# Maximum zone-centre phonon frequency without LO shift, density and c-axis lattice thermal conductivity at 300 K across crystals that contain cadmium

The following table gathers the maximum zone-centre phonon frequency without LO shift, density and c-axis lattice thermal conductivity at 300 K of 9 crystals that contain cadmium. All values come from calculations with PBEsol, carried out in the unnamed plane-wave code.

```
crystal      structure  max. phonon at Γ, no LO shift (cm⁻¹)  density (g/cm³)  c-axis lattice thermal conductivity at 300 K (W/(m K))
Cd2HgTe3          P3m1                                 149.4            6.524                                                    2.13
Cd3HgTe2Se2       P3m1                                 185.5            6.332                                                    1.37
Cd3HgSe4          P3m1                                 190.3            6.256                                                    1.87
Cd4Te2SeS         P3m1                                 265.3            5.620                                                    2.84
Cd3Te2S           P3m1                                 261.6            5.606                                                    3.63
MgCd5Te4Se2       P3m1                                 269.1            5.434                                                    2.83
CdSiAs2          I-42d                                 380.4            5.096                                                    6.28
Zn5CdSe2S4        P3m1                                 337.4            4.759                                                    7.06
CdGeP2           I-42d                                 377.7            4.636                                                   13.79
```

Of the crystals in the table, Cd2HgTe3 has the highest density, 6.524 g/cm³, and CdGeP2 the lowest, 4.636 g/cm³. In most cases, a crystal with a higher maximum zone-centre phonon frequency without LO shift has a lower density, though this should be read as a tendency rather than a strict rule. Looking closely, Cd4Te2SeS and Cd3Te2S do not fit the pattern. The maximum zone-centre phonon frequency without LO shift is 265.3 cm⁻¹ for Cd4Te2SeS and 261.6 cm⁻¹ for Cd3Te2S, while the density is 5.620 g/cm³ for Cd4Te2SeS and 5.606 g/cm³ for Cd3Te2S, so the density of Cd4Te2SeS is higher. Averaging over the 3 crystals that contain mercury, we obtain a density of 6.371 g/cm³, whereas the rest of the table gives 5.192 g/cm³.